### Crystals of three elements: electronic permittivity and Young's modulus

Calculated values, PBEsol in Quantum ESPRESSO: electronic permittivity and Young's modulus for 13 crystals of three elements, one row per crystal.

```
crystal      structure  electronic relative permittivity  Young's modulus (GPa)
Cs3KCl4          Pm-3m                              2.47                   18.5
CsLi3Br4         Pm-3m                              3.05                   23.0
NaSbO3             R-3                              3.36                   96.0
Ba2SrCl6         P-62m                              3.43                   46.6
CsKSe     half-Heusler                              3.54                   14.0
Li6NCl3          P-3m1                              3.56                   67.0
Li4H3Cl          Pm-3m                              3.75                   70.2
Li2AgI3         Cmc2_1                              3.86                   13.7
GeSnO4           I-4m2                              4.20                  167.3
Al2CdS4         spinel                              6.53                   92.0
GaAlN2          P4/mmm                              6.53                  441.4
Hf3Si3N8            R3                              6.59                  196.2
Li2ZrN2          P-3m1                              7.69                  279.2
```

The Young's modulus of GaAlN2, 441.4 GPa, is the highest Young's modulus here, while that of Li2AgI3, 13.7 GPa, is the lowest Young's modulus. Crystals with a higher Young's modulus mostly have a higher electronic permittivity as well, though not in every case. Compare NaSbO3 and Li2AgI3. The Young's modulus of NaSbO3 is higher (96.0 GPa against 13.7 GPa), and still its electronic permittivity is lower (3.36 against 3.86).